Distance to the site's neighbours and change in volume per atom for point defects in crystals that contain zirconium

Below are the distance to the site's neighbours and change in volume per atom of 12 point defects in crystals that contain zirconium, each obtained from a SevenNet-l3i5 calculation in SevenNet 0.13.0.

```
crystal       crystal structure                      defect  mean distance to neighbours (Å)  change in volume (%)
ZrNbCN                   P4/mmm                       25% V                             2.16                -4.447
SrZrO3         cubic perovskite   V-doped, cell of 40 atoms                             2.00                -2.275
Zr3CN2                    P-3m1                    8.33% Ta                             2.24                -1.131
ZrHf4TiN6                    Cm                    12.5% Nb                             2.28                -0.599
ZrTa4C5                    C2/m  Ti-doped, cell of 30 atoms                             2.24                -0.553
Zr2Au                    I4/mmm  Pt-doped, cell of 27 atoms                             3.10                -0.358
Sc8ZrN6                     R-3                     5.56% O                             2.28                -0.195
Mg2ZrO4                   I-42d                     3.12% N                             2.04                 0.124
Zr2HfTiO8                  Cmmm   N-doped, cell of 24 atoms                             2.09                 0.416
ZrSn3S8                    R-3m  Cl-doped, cell of 48 atoms                             2.80                 0.631
ZrTiPb2O6                  Pmm2   N-doped, cell of 30 atoms                             2.10                 0.663
Zr3Ti2Pb5O15                 Cm  Bi-doped, cell of 25 atoms                             2.33                 1.684
```

- Range of the change in volume per atom: from -4.447 % for ZrNbCN with 25% V to 1.684 % for Bi-doped Zr3Ti2Pb5O15.
- The distance to the site's neighbours and the change in volume per atom show no consistent connection here.
- The 3 crystals that contain carbon have a mean change in volume per atom of -2.044 %, the others one of 0.010 %.